The table lists 15 point defects in crystals that contain indium with their change in volume per atom and maximum gap near the Fermi level. I calculated all values with r2SCAN in VASP.

```
crystal     crystal structure                      defect  change in volume (%)  max. gap near the Fermi level (eV)
In4As3P                   R3m  Se-doped, cell of 32 atoms                   1.3                                0.20
AlInCu2O4                C2/m                    12.5% Cl                   5.9                                0.24
AlGa2In3N6               P3m1  Sn-doped, cell of 36 atoms                   1.8                                0.30
Ga3InAs4                P-43m                      25% Si                  −0.9                                0.53
AlInSbP                   R3m                    14.3% Be                  −2.1                                0.55
AlIn3N4                 P-43m  Zn-doped, cell of 32 atoms                   1.1                                0.64
Ga2In2AsP3               Cmm2  Te-doped, cell of 32 atoms                   2.4                                0.92
InP               zinc blende  Hg-doped, cell of 32 atoms                  −0.2                                0.92
Sc3InN4                I4/mmm  Si-doped, cell of 32 atoms                  −2.3                                0.95
InAlN2                    R3m  Se-doped, cell of 28 atoms                   5.7                                0.97
YSc2InN4                 Pmmm  Ga-doped, cell of 32 atoms                  −1.6                                1.05
Ga4InN5                   I-4  Se-doped, cell of 30 atoms                   6.0                                1.23
Al2In2AsP3                 Pm  Te-doped, cell of 32 atoms                   1.7                                1.25
ZnIn4CdO8               F-43m  Cl-doped, cell of 28 atoms                   4.3                                1.43
InF3                     R-3c  Ga-doped, cell of 32 atoms                  −3.4                                4.99
```

For maximum gap near the Fermi level, the range runs from 0.20 eV for Se-doped In4As3P up to 4.99 eV for Ga-doped InF3. I find no clear link between the change in volume per atom and the maximum gap near the Fermi level for these crystals.